Calculated minimum direct gap and electron affinity of films that contain oxygen

Calculations with LDA in CP2K gave the minimum direct gap and electron affinity of the 12 films that contain oxygen in this table. The geometries come from an earlier relaxation with another method, PBE.

\begin{tabular}{lrrrr}
\hline
crystal & crystal structure & film & minimum direct gap (eV) & electron affinity (eV) \\
\hline
ScInO3(10-10) & P6\_3/mmc & 9.0 Å & 1.588 & 4.7 \\
LaOF(110) & half-Heusler & 4.1 Å & 4.311 & 1.5 \\
SiO2(010) & Pna2\_1 & 17.8 Å & 4.349 & 4.1 \\
ZrSO(100) & P4/nmm & 19.9 Å & 1.059 & 5.2 \\
MgSn2O3(010) & P2\_1/m & 8.0 Å & 1.503 & 3.6 \\
MgTi2O5(001) & Cmcm & 5.1 Å & 2.964 & 3.7 \\
In2O3(0001) & R-3c & 9.8 Å & 1.223 & 5.7 \\
Mg5ZnO6(100) & C2/m & 12.8 Å & 3.149 & 2.3 \\
Y2O3(11-20) & P-3m1 & 7.3 Å & 2.909 & 2.0 \\
La2MgTiO6(010) & P2\_1/c & 5.7 Å & 3.302 & 2.3 \\
MgZnO2(010) & Pmc2\_1 & 5.7 Å & 2.237 & 4.5 \\
ZnO(10-10) & wurtzite & 14.2 Å & 0.805 & 5.4 \\
\hline
\end{tabular}

The minimum direct gap ranges from 0.805 eV for ZnO(10-10) to 4.349 eV for SiO2(010). Where the electron affinity is larger, the minimum direct gap tends to be smaller. Compare SiO2(010) and Y2O3(11-20): SiO2(010) has the larger electron affinity (4.1 eV, 2.0 eV), but the larger minimum direct gap (4.349 eV, 2.909 eV).